### Table of defect formation energy and maximum shift of a host atom for point defects in crystals that contain zirconium

Defect formation energy and maximum shift of a host atom of 10 point defects in crystals that contain zirconium, from PET-MAD-S 1.6 calculations in UPET.

| crystal | crystal structure | defect | defect formation energy (eV) | max. shift of a host atom (Å) |
|---|---|---|---|---|
| ZrSi2 | Cmcm | B interstitial, cell of 31 atoms | 1.56 | 0.28 |
| Sr3Mg2Zr3 | P-4m2 | Mg vacancy (8-fold site), cell of 31 atoms | 0.86 | 0.70 |
| ZrN | I4/mmm | H interstitial, −0.75% biaxial strain in the (001) plane, cell of 33 atoms | 1.30 | 0.11 |
| Zr2NbMoN4 | Pmm2 | Zr-on-Nb antisite, cell of 32 atoms | −1.53 | 0.04 |
| ZrNbO4 | P-4m2 | Nb vacancy, cell of 23 atoms | 2.61 | 0.41 |
| ZrHf2Ti2N5 | C2/m | N vacancy (next to 2 Hf, 2 Ti and 2 Zr), cell of 29 atoms | 3.06 | 0.04 |
| ZrHfTa2N2 | P4mm | Ta-on-Hf antisite, cell of 24 atoms | 0.17 | 0.03 |
| ZrAl3 | I4/mmm | Zr-on-Al antisite (site 3 of 3), cell of 32 atoms | 2.50 | 0.10 |
| Zr2Ge2SeS | P4mm | Se vacancy, cell of 23 atoms | 3.31 | 0.09 |
| Zr2Ti3N5 | C2/m | Ti-on-Zr antisite, cell of 30 atoms | −0.04 | 0.06 |

The Se vacancy in Zr2Ge2SeS tops the table in defect formation energy with 3.31 eV, and the Zr-on-Nb antisite in Zr2NbMoN4 comes last with −1.53 eV. Here, knowing defect formation energy says little about maximum shift of a host atom.

Defect energies are for neutral defects, with atoms exchanged with the pure elements.